## Comparison of crystals of space group Amm2 by calculated density and mean nearest-neighbour distance

The table collects the calculated density and mean nearest-neighbour distance of 11 crystals of space group Amm2, obtained with PET-OMat-S as implemented in UPET 0.3.1. The column of mean atomic masses is given by the formula of each crystal rather than by the calculations.

| crystal | density (g/cm³) | mean atomic mass (u) | mean nearest-neighbour distance (Å) |
|---|---|---|---|
| Mg14SnSb | 2.61 | 36 | 3.14 |
| Al3InP4 | 3.00 | 40 | 2.40 |
| MgCd3O4 | 5.37 | 53 | 2.10 |
| PbSnS2 | 6.17 | 98 | 2.66 |
| Ti2Co3Ni | 7.53 | 55 | 2.48 |
| ZrHf2GeO8 | 7.98 | 54 | 1.96 |
| Hf3TiO8 | 8.93 | 59 | 2.00 |
| In3Pt3BC | 9.14 | 119 | 2.36 |
| Ni4CuAuSn2 | 10.75 | 92 | 2.59 |
| TaVWN3 | 12.64 | 76 | 2.16 |
| Fe3Co5Pt8 | 15.90 | 126 | 2.64 |

For the crystals considered here, mean atomic mass and mean nearest-neighbour distance vary largely independently of each other.